## Fermi velocity and mean nearest-neighbour distance for a set of crystals of the Cu3Au type

The table below lists the Fermi velocity and mean nearest-neighbour distance of 15 crystals of the Cu3Au type, as calculated with AM05 in VASP.

| crystal | mean Fermi velocity (×10⁵ m/s) | mean nearest-neighbour distance (Å) |
|---|---|---|
| Au3Pd | 9.1 | 2.842 |
| LaPd3 | 7.2 | 2.933 |
| YPt3 | 4.2 | 2.867 |
| AlIr3 | 3.4 | 2.698 |
| YNi3 | 2.2 | 2.682 |
| Mn3Ge | 1.9 | 2.538 |
| Ni3Si | 1.7 | 2.443 |
| V3Ag | 2.4 | 2.701 |
| TaCo3 | 2.5 | 2.533 |
| Co3Pt | 3.3 | 2.544 |
| V3Pd | 2.8 | 2.670 |
| Ti3Mn | 2.8 | 2.779 |
| ScAl3 | 7.2 | 2.878 |
| V3Zn | 2.4 | 2.641 |
| GaNi3 | 2.3 | 2.492 |

Of the crystals in the table, LaPd3 has the largest mean nearest-neighbour distance, at 2.933 Å, and Ni3Si the smallest, at 2.443 Å. On the whole, crystals with a higher Fermi velocity also have a larger mean nearest-neighbour distance. One exception is Co3Pt. Its Fermi velocity of 3.3 ×10⁵ m/s exceeds the 2.4 ×10⁵ m/s of V3Ag, while its mean nearest-neighbour distance, at 2.544 Å, is smaller than that of V3Ag, at 2.701 Å. A further exception should be recorded. Of TaCo3 and YNi3, it is TaCo3 that has the higher Fermi velocity (2.5 ×10⁵ m/s, compared with 2.2 ×10⁵ m/s for YNi3). Nevertheless, its mean nearest-neighbour distance is smaller, with 2.533 Å for TaCo3 and 2.682 Å for YNi3.